Computed band gap, ionisation energy and electron affinity for films that contain magnesium

For 10 films that contain magnesium, the table gives the band gap, ionisation energy and electron affinity as calculated with HSE06@PBE in GPAW. Before these calculations, the structures were relaxed with PBE.

| crystal | crystal structure | film | band gap (eV) | ionisation energy (eV) | electron affinity (eV) |
|---|---|---|---|---|---|
| MgZrO3(11-20) | R3c | 5.3 Å | 5.71 | 7.52 | 1.81 |
| MgZn3O4(11-20) | P3m1 | 8.2 Å | 3.35 | 7.34 | 3.99 |
| MgZnO2(11-20) | R3m | 6.5 Å | 3.70 | 7.06 | 3.36 |
| Mg2Cd2TeSe3(11-20) | P3m1 | 11.0 Å | 2.43 | 6.28 | 3.86 |
| MgSe(110) | rock salt | 7.8 Å | 2.18 | 5.75 | 3.57 |
| MgGeN2(100) | Pna2_1 | 11.1 Å | 2.49 | 5.74 | 3.25 |
| Mg2PBr(11-20) | R3m | 8.5 Å | 1.94 | 5.74 | 3.80 |
| Mg2TeSe(001) | – | 12 Å, Se at the surface | 1.73 | 5.27 | 3.53 |
| MgHfN2(110) | I-42d | 6.9 Å | 2.23 | 4.59 | 2.37 |
| SrMg2Bi2(11-20) | P-3m1 | 9.7 Å | 1.17 | 4.34 | 3.17 |

Crystals with a larger band gap tend to have a higher ionisation energy as well. The tendency does not hold for MgHfN2(110) and Mg2PBr(11-20): the band gap of MgHfN2(110) is larger (2.23 eV against 1.94 eV), but its ionisation energy, 4.59 eV, is lower than that of Mg2PBr(11-20), 5.74 eV. The 3 crystals that contain oxygen have a mean band gap of 4.25 eV, the others one of 2.02 eV.